In this exercise we look at 11 crystals of space group R3m. Their basal-plane lattice thermal conductivity at 300 K, minimum optical phonon frequency and mean nearest-neighbour distance were calculated with r2SCAN, using the unnamed code, and are listed in the table. One column is not a calculated result: the mean atomic mass, which is fixed by the formula.

| crystal | basal-plane lattice thermal conductivity at 300 K (W/(m K)) | min. optical phonon at Γ (cm⁻¹) | mean nearest-neighbour distance (Å) | mean atomic mass (u) |
|---|---|---|---|---|
| Al2In3N5 | 60.1 | 57.7 | 1.99 | 46.85 |
| Sc2GaIn2N5 | 5.5 | 78.1 | 2.24 | 45.93 |
| AlGa3As2P2 | 42.4 | 58.4 | 2.39 | 55.99 |
| Ga3B2Sb5 | 23.7 | 38.3 | 2.44 | 83.96 |
| Ga4SbAs2P | 26.8 | 44.7 | 2.44 | 72.68 |
| Zn5Te2Se3 | 11.0 | 32.9 | 2.49 | 81.90 |
| Zn5Te4Se | 10.6 | 31.7 | 2.59 | 91.63 |
| GaIn6As7 | 17.2 | 26.2 | 2.60 | 91.65 |
| Cd5Te4Se | 4.4 | 21.3 | 2.78 | 115.14 |
| Hg5Te4Se | 0.7 | 15.2 | 2.79 | 159.23 |
| Mg2Cd2HgTe5 | 2.8 | 18.6 | 2.82 | 111.20 |

Al2In3N5 has the highest basal-plane lattice thermal conductivity at 300 K in the table, 60.1 W/(m K), and Hg5Te4Se the lowest, 0.7 W/(m K). In most cases, a crystal with a larger mean nearest-neighbour distance has a lower basal-plane lattice thermal conductivity at 300 K. Against this tendency, GaIn6As7 has a larger mean nearest-neighbour distance than Sc2GaIn2N5 (2.60 Å against 2.24 Å) and still a higher basal-plane lattice thermal conductivity at 300 K (17.2 W/(m K) against 5.5 W/(m K)).